**Computed density, maximum zone-centre phonon frequency without LO shift and volume per atom for crystals of the CsCl type**

I ran MACE-MPA-0 calculations in MACE 0.3.16 for 18 crystals of the CsCl type, and the table below gives the density, maximum zone-centre phonon frequency without LO shift and volume per atom that came out of them.

| crystal | density (g/cm³) | max. phonon at Γ, no LO shift (cm⁻¹) | volume per atom (Å³) |
|---|---|---|---|
| KI | 3.35 | 70 | 41.13 |
| SrMg | 2.54 | 158 | 36.65 |
| KBr | 2.97 | 77 | 33.22 |
| SmCd | 7.83 | 100 | 27.85 |
| GdIn | 8.16 | 104 | 27.69 |
| MgIn | 4.82 | 154 | 23.96 |
| InGe | 6.77 | 97 | 22.98 |
| AgW | 14.48 | 150 | 16.73 |
| ScRu | 7.28 | 165 | 16.64 |
| ScNi | 5.38 | 171 | 16.01 |
| NiHg | 13.68 | 148 | 15.74 |
| TaCo | 13.90 | 129 | 14.33 |
| NiPd | 10.26 | 197 | 13.36 |
| IrSi | 13.78 | 93 | 13.28 |
| OsSi | 14.11 | 199 | 12.85 |
| CoRu | 10.59 | 178 | 12.55 |
| VMn | 7.40 | 233 | 11.88 |
| MnSi | 6.48 | 217 | 10.64 |

The volume per atom tends to move opposite to the maximum zone-centre phonon frequency without LO shift, in the sense that crystals whose maximum zone-centre phonon frequency without LO shift is higher mostly have a smaller volume per atom. Not every pair fits, though. SrMg has a maximum zone-centre phonon frequency without LO shift of 158 cm⁻¹ and IrSi one of 93 cm⁻¹, so SrMg is the one with the higher maximum zone-centre phonon frequency without LO shift, and still its volume per atom of 36.65 Å³ is larger than the 13.28 Å³ of IrSi. Among the crystals that contain silicon, of which there are 3, the mean volume per atom comes to 12.26 Å³. The other crystals have a mean of 22.05 Å³. The largest volume per atom belongs to KI and the smallest volume per atom belongs to MnSi, with values of 41.13 Å³ and 10.64 Å³.